# Films that contain hafnium and their minimum direct gap and mean nearest-neighbour distance

We look at the minimum direct gap and mean nearest-neighbour distance of 11 films that contain hafnium. The numbers are calculated, not measured. The method is PBEsol, and the program is Quantum ESPRESSO 7.5.

\begin{tabular}{lrrrr}
\hline
crystal & crystal structure & film & minimum direct gap (eV) & mean nearest-neighbour distance (Å) \\
\hline
ZrHfSe4(100) & I-4m2 & 5.3 Å & 0.9 & 2.5279 \\
HfSnS4(010) & Pc & 18.9 Å & 0.5 & 2.5078 \\
BaHfN2(11-20) & R3m & 3.6 Å & 1.0 & 2.2365 \\
SrHfO3(100) & I4/mcm & 8.6 Å & 3.8 & 2.1070 \\
ZrHfO4(100) & P2\_1 & 10.1 Å & 3.5 & 2.0346 \\
Zr2Hf3O10(001) & – & 8 Å, Zr at the surface & 3.1 & 2.0012 \\
HfSnO4(010) & P2\_1/c & 4.8 Å & 2.4 & 1.9756 \\
HfO2(001) & rutile & 6.4 Å & 4.3 & 1.9467 \\
HfMoO5(100) & Pmn2\_1 & 9.6 Å & 1.7 & 1.8587 \\
HfTiO4(010) & P2\_1/m & 5.8 Å & 4.2 & 1.8495 \\
HfSiO4(110) & I4\_1/amd & 11.6 Å & 4.6 & 1.7161 \\
\hline
\end{tabular}

A larger minimum direct gap usually means a smaller mean nearest-neighbour distance in this table. The link is a tendency, not an exact one. SrHfO3(100) and HfMoO5(100) do not fit the tendency. SrHfO3(100) has a larger minimum direct gap (3.8 eV, against 1.7 eV for HfMoO5(100)). Its mean nearest-neighbour distance is larger all the same (2.1070 Å, against 1.8587 Å). The range of the mean nearest-neighbour distance runs from 1.7161 Å for HfSiO4(110) to 2.5279 Å for ZrHfSe4(100).